### Computed product of resistivity and mean free path and Drude plasma energy of crystals of the CsCl type

I ran PBE calculations in SIESTA 5.4.2 for 9 crystals of the CsCl type, and the table gives their product of resistivity and mean free path and Drude plasma energy. I took the structures from an earlier relaxation with PBEsol. The mean atomic mass column is derived from the formulas, not from the calculations.

```
crystal,resistivity × mean free path (×10⁻¹⁶ Ω m²),Drude plasma energy (eV),mean atomic mass (u)
LuHg,11.998,5.077,187.78
LuAu,11.464,5.889,185.97
SrHg,15.774,5.108,144.11
LuAg,12.035,5.338,141.42
WMo,6.960,7.637,139.90
TaMo,6.665,8.205,138.45
SrLi,12.384,4.944,47.28
AlNi,7.284,7.194,42.84
CaLi,11.002,5.530,23.51
```

The product of resistivity and mean free path is largest for SrHg (15.774 ×10⁻¹⁶ Ω m²) and smallest for TaMo (6.665 ×10⁻¹⁶ Ω m²). Crystals with a higher Drude plasma energy mostly have a smaller product of resistivity and mean free path. The tendency does not hold for LuAu and CaLi. With 5.889 eV against 5.530 eV, LuAu has the higher Drude plasma energy, but its product of resistivity and mean free path, 11.464 ×10⁻¹⁶ Ω m², is larger than that of CaLi, 11.002 ×10⁻¹⁶ Ω m². LuHg and SrHg have nearly the same Drude plasma energy (5.077 eV and 5.108 eV) but clearly different values of the product of resistivity and mean free path (11.998 ×10⁻¹⁶ Ω m² and 15.774 ×10⁻¹⁶ Ω m²).